Calculated volume per atom and density of crystals that contain tellurium

Calculated with PBE in VASP 6.6.1, the volume per atom and density of 13 crystals that contain tellurium are collected in the table below. The mean atomic mass is not a calculated result but follows from the formula.

| crystal | structure | volume per atom (Å³) | mean atomic mass (u) | density (g/cm³) |
|---|---|---|---|---|
| K3Te2 | R-3c | 41.9 | 74 | 3.0 |
| Mg5Te2 | R3m | 26.1 | 54 | 3.4 |
| Sc4Te | Pm-3m | 28.1 | 61 | 3.6 |
| P3Te | Cmm2 | 23.6 | 55 | 3.9 |
| Be5Te2 | P3m1 | 16.7 | 43 | 4.3 |
| BeTe | Cm | 22.8 | 68 | 5.0 |
| Ge2Sb2Te | Cmc2_1 | 31.6 | 103 | 5.4 |
| BeTe3 | C2 | 29.7 | 98 | 5.5 |
| CdTe | P3_121 | 32.4 | 120 | 6.1 |
| CrTe | rock salt | 23.4 | 90 | 6.4 |
| ZnPtP2Te3 | R-3m | 24.8 | 101 | 6.7 |
| Mo5Te | F-43m | 17.2 | 101 | 9.8 |
| OsTe | Fd-3m | 19.3 | 159 | 13.7 |

Taken over the whole table, a higher density is mostly found together with a higher mean atomic mass. The tendency does not hold for K3Te2 and Be5Te2. Of the two, K3Te2 has the higher mean atomic mass (74 u against 43 u), while its density is lower: 3.0 g/cm³ against 4.3 g/cm³. The lower density of K3Te2 comes from its volume per atom of 41.9 Å³, compared with 16.7 Å³ for Be5Te2. This outweighs the greater mass of its atoms. Also at odds with the tendency are Ge2Sb2Te and CrTe. With 103 u against 90 u, Ge2Sb2Te has the higher mean atomic mass, while its density is lower (5.4 g/cm³ compared with 6.4 g/cm³ for CrTe). Although its atoms are heavier, Ge2Sb2Te is the less dense of the two because they take up more room, with a volume per atom of 31.6 Å³ against 23.4 Å³ for CrTe. Consider Ge2Sb2Te and Mo5Te: the mean atomic masses are nearly equal, 103 u and 101 u, but the densities are 5.4 g/cm³ and 9.8 g/cm³.